Mean nearest-neighbour distance and surface energy in films with (010) faces that contain sulfur

Calculations with PET-OMat-S, performed in UPET, provide the mean nearest-neighbour distance and surface energy of 11 films with (010) faces that contain sulfur, which are shown in the table.

<table>
<tr><th>crystal</th><th>crystal structure</th><th>film</th><th>mean nearest-neighbour distance (Å)</th><th>surface energy (J/m²)</th></tr>
<tr><td>IrSbS(010)</td><td>Pmn2_1</td><td>9.8 Å</td><td>2.4277</td><td>1.64</td></tr>
<tr><td>Sc2S3(010)</td><td>C2/m</td><td>5.5 Å</td><td>2.4817</td><td>0.53</td></tr>
<tr><td>BaSeS(010)</td><td>Cc</td><td>7.4 Å</td><td>2.5721</td><td>0.51</td></tr>
<tr><td>MgZn2CdS4(010)</td><td>Cm</td><td>5.9 Å</td><td>2.3488</td><td>0.40</td></tr>
<tr><td>NaLiS2(010)</td><td>C2/m</td><td>4.6 Å</td><td>2.3884</td><td>0.33</td></tr>
<tr><td>ZnCd2SeS2(010)</td><td>Imm2</td><td>8.3 Å</td><td>2.4534</td><td>0.32</td></tr>
<tr><td>HfTiS4(010)</td><td>Pc</td><td>17.9 Å</td><td>2.4268</td><td>0.31</td></tr>
<tr><td>ZnCdHgS3(010)</td><td>Cm</td><td>4.1 Å</td><td>2.3510</td><td>0.22</td></tr>
<tr><td>SrSnS2(010)</td><td>P2_1/c</td><td>17.5 Å</td><td>2.7313</td><td>0.21</td></tr>
<tr><td>BaTiAg2S4(010)</td><td>I222</td><td>10.5 Å</td><td>2.4453</td><td>0.17</td></tr>
<tr><td>BaSnS2(010)</td><td>P2_1/c</td><td>12.1 Å</td><td>2.7322</td><td>0.17</td></tr>
</table>

Knowing the mean nearest-neighbour distance of a crystal in this table does not allow a reliable guess at its surface energy. Although IrSbS(010) and HfTiS4(010) are almost equal in mean nearest-neighbour distance, at 2.4277 Å and 2.4268 Å, their surface energy differs markedly: 1.64 J/m² against 0.31 J/m².